The table below lists the surface energy, band gap and density of states near the Fermi level of 13 films with (11-20) faces. I calculated all values with LDA in GPAW.

```
crystal         crystal structure   film  surface energy (J/m²)  band gap (eV)  DOS within 0.2 eV of the Fermi level (states/eV per atom)
TaNbC2(11-20)                R-3m  6.3 Å                  3.739           0.00                                                      0.416
NbAlN2(11-20)                R-3m  8.6 Å                  3.081           0.00                                                      0.212
TaN(11-20)                WC type  7.3 Å                  3.627           0.00                                                      0.534
MgAg(11-20)                  R-3m  6.0 Å                  0.972           0.00                                                      0.389
CoAg(11-20)               WC type  9.2 Å                  1.373           0.00                                                      1.217
WMoN2(11-20)             P6_3/mmc  4.2 Å                  2.832           0.00                                                      0.477
Nb2N(11-20)                 P-31m  5.2 Å                  3.346           0.00                                                      0.863
Al3CoAu(11-20)               P3m1  6.1 Å                  1.698           0.00                                                      0.462
ZnCu(11-20)                  R-3m  5.2 Å                  1.597           0.00                                                      0.336
PtBi(11-20)             NiAs type  4.3 Å                  0.626           0.00                                                      0.469
MgB2(11-20)                P6/mmm  6.1 Å                  2.691           0.00                                                      0.291
HfTaN2(11-20)               P-6m2  9.0 Å                  2.951           0.00                                                      0.482
ZrHfN2(11-20)               P-6m2  6.2 Å                  2.996           0.00                                                      0.600
```

Knowing the density of states near the Fermi level of a crystal in this table tells me little about its surface energy. I average the surface energy separately: 3.139 J/m² for the 6 crystals that contain nitrogen, and 1.814 J/m² for the rest.